Calculated electronic permittivity, shear modulus, mean nearest-neighbour distance and lattice parameter b of crystals of space group P2/m

For 14 crystals of space group P2/m, we calculated the electronic permittivity, shear modulus, mean nearest-neighbour distance and lattice parameter b with PBE+D3(BJ) in VASP 6.6.1, and the results are collected in the table below.

| crystal | electronic relative permittivity | shear modulus (GPa) | mean nearest-neighbour distance (Å) | b (Å) |
|---|---|---|---|---|
| ZnCdCl4 | 3.51 | 10.94 | 2.508 | 3.70 |
| MgZnI4 | 5.13 | 10.45 | 2.864 | 4.07 |
| SnPb3I8 | 6.17 | 6.42 | 3.219 | 4.53 |
| CaCdH4O4 | 3.08 | 22.80 | 1.248 | 3.57 |
| MgCdCl4 | 3.18 | 11.20 | 2.537 | 3.73 |
| ScAgBr4 | 4.57 | 6.94 | 2.681 | 3.89 |
| Mg2Br3Cl | 3.28 | 11.65 | 2.599 | 3.77 |
| AgSbBr4 | 5.61 | 6.74 | 2.825 | 4.06 |
| MgZnCl4 | 3.23 | 12.39 | 2.479 | 3.58 |
| CaZnCl4 | 3.17 | 10.62 | 2.521 | 3.81 |
| CaMgCl4 | 2.85 | 11.30 | 2.550 | 3.84 |
| MgZnH4O4 | 2.99 | 37.96 | 1.200 | 3.18 |
| ScAgCl4 | 3.76 | 5.67 | 2.524 | 3.73 |
| MgZnBr4 | 3.89 | 11.46 | 2.639 | 3.78 |

A higher electronic permittivity is, for most entries, accompanied by a larger mean nearest-neighbour distance. For MgZnCl4 and CaMgCl4, the trend does not hold: the electronic permittivity is 3.23 for MgZnCl4 and 2.85 for CaMgCl4, whereas the mean nearest-neighbour distance is 2.479 Å and 2.550 Å, respectively, so the mean nearest-neighbour distance of MgZnCl4 is smaller. A further exception is ZnCdCl4 compared with MgCdCl4: its electronic permittivity is higher (3.51 against 3.18), yet its mean nearest-neighbour distance is smaller (2.508 Å against 2.537 Å).